**Computed volume per atom, density and density of states near the Fermi level of crystals that contain ruthenium**

The data set covers 12 crystals that contain ruthenium. For each crystal it gives volume per atom, density and density of states near the Fermi level, calculated with r2SCAN using GPAW.

```
crystal       structure  volume per atom (Å³)  density (g/cm³)  DOS within 0.2 eV of the Fermi level (states/eV per atom)
HgRuP2              R3m                  20.8            7.269                                                        0.7
RuAs           wurtzite                  20.1            7.274                                                        0.6
RuS2             rutile                  17.3            5.271                                                        0.4
RuAs          NiAs type                  15.9            9.197                                                        0.7
ScRuGe2         Heusler                  15.8            7.650                                                        0.5
ScZn2Ru         Heusler                  15.2            7.576                                                        1.0
Nb2Al3CuRu4        Amm2                  14.4            8.493                                                        0.5
GaRu3        Cu3Au type                  13.8           11.240                                                        1.4
ZrRu3C            Pm-3m                  13.5            9.981                                                        0.3
Al3Cu4Ru3            Pm                  12.9            8.200                                                        0.5
NbCo2Ru          P4/mmm                  12.7           10.177                                                        0.9
Ni3Ru        Cu3Au type                  11.3           10.182                                                        1.7
```

The density ranges from 5.271 g/cm³ for RuS2 to 11.240 g/cm³ for GaRu3. The densities mostly run against the volumes per atom. A crystal with a larger volume per atom usually has a lower density.

RuAs (NiAs type) and ScZn2Ru run against this tendency. The volume per atom of RuAs (NiAs type) is larger, at 15.9 Å³ against 15.2 Å³. Yet its density is higher, at 9.197 g/cm³ against 7.576 g/cm³. Compared with ScZn2Ru, the crystal RuAs (NiAs type) has more volume per atom and a higher density. Heavier atoms explain this. The mean atomic masses are 88.00 u for RuAs (NiAs type) and 69.20 u for ScZn2Ru.